**Crystals that contain indium and their longitudinal speed of sound, Poisson's ratio and volume per atom**

We consider 15 crystals that contain indium. Their longitudinal speed of sound, Poisson's ratio and volume per atom were calculated with UPET at the PET-OMat-S level and are listed below.

| crystal | structure | longitudinal speed of sound (km/s) | Poisson's ratio | volume per atom (Å³) |
|---|---|---|---|---|
| Sc3AlIn2N6 | C2/m | 7.73 | 0.235 | 11.56 |
| Sc2Al2InN5 | C2/m | 8.42 | 0.252 | 10.62 |
| In4AsP3 | Cm | 4.45 | 0.273 | 27.22 |
| In6SbAs5 | Cm | 3.79 | 0.280 | 30.79 |
| In4Sb2AsP | P-42m | 3.71 | 0.280 | 32.15 |
| CrAlInCu | P4mm | 4.82 | 0.287 | 15.40 |
| Al4In2P5N | Cm | 6.07 | 0.298 | 20.63 |
| In3Bi2P | P3m1 | 2.97 | 0.299 | 35.43 |
| MnIn2Ni | P4/mmm | 3.75 | 0.303 | 16.59 |
| GaIn3BiAs3 | Amm2 | 3.44 | 0.305 | 30.71 |
| InFe6Pb5 | Imm2 | 3.11 | 0.313 | 19.79 |
| In4SbAs2P | Cmmm | 3.56 | 0.345 | 24.36 |
| MnInNiCu | P4/nmm | 4.35 | 0.377 | 14.27 |
| AlIn3Pd2 | Cmmm | 3.58 | 0.394 | 21.38 |
| InAu2Sb3 | Imm2 | 2.90 | 0.405 | 28.93 |

The Poisson's ratio is highest for InAu2Sb3, at 0.405, and lowest for Sc3AlIn2N6, at 0.235. A tendency can be seen in the table: a higher Poisson's ratio mostly comes with a lower longitudinal speed of sound. An exception is MnInNiCu. Its Poisson's ratio of 0.377 exceeds the 0.299 of In3Bi2P, but its longitudinal speed of sound, 4.35 km/s, is higher than that of In3Bi2P, 2.97 km/s. A further exception is found when AlIn3Pd2 is compared with InFe6Pb5: AlIn3Pd2 has the higher Poisson's ratio (0.394 against 0.313), yet its longitudinal speed of sound is higher than that of InFe6Pb5 (3.58 km/s against 3.11 km/s).